## Band gaps of crystals that contain scandium

For 7 crystals that contain scandium we calculated the band gaps with vdW-DF-cx, using SIESTA 5.4.2, and collected the results in the table below. The structures used here are not relaxed with the same method. They were relaxed earlier with PBEsol. Keep in mind that the mean atomic mass is fixed by the formula alone and is not a calculated result.

```
crystal        structure  mean atomic mass (u)  band gap (eV)
ScGaN2            P4/mmm                 35.67           0.00
ScGaN2            Pmc2_1                 35.67           2.51
ScAl4Ga2InO12         Pm                 29.96           2.88
Sc3In2N5            R-3m                 43.45           1.18
YSc3Ag4            Im-3m                 81.91           0.00
Sc3GaN4             C2/c                 32.58           0.67
Sc3PbS4            Pm-3m                 58.79           0.00
```

The mean band gap is 1.51 eV among the 4 crystals that contain gallium and 0.39 eV among the others. The mean atomic mass and the band gap mostly move in opposite directions: a higher mean atomic mass usually comes with a smaller band gap. ScGaN2 (Pmc2_1) and Sc3GaN4 are an example where the tendency fails: the mean atomic mass of ScGaN2 (Pmc2_1) is higher (35.67 u against 32.58 u), and still its band gap, 2.51 eV, is larger than the 0.67 eV found for Sc3GaN4.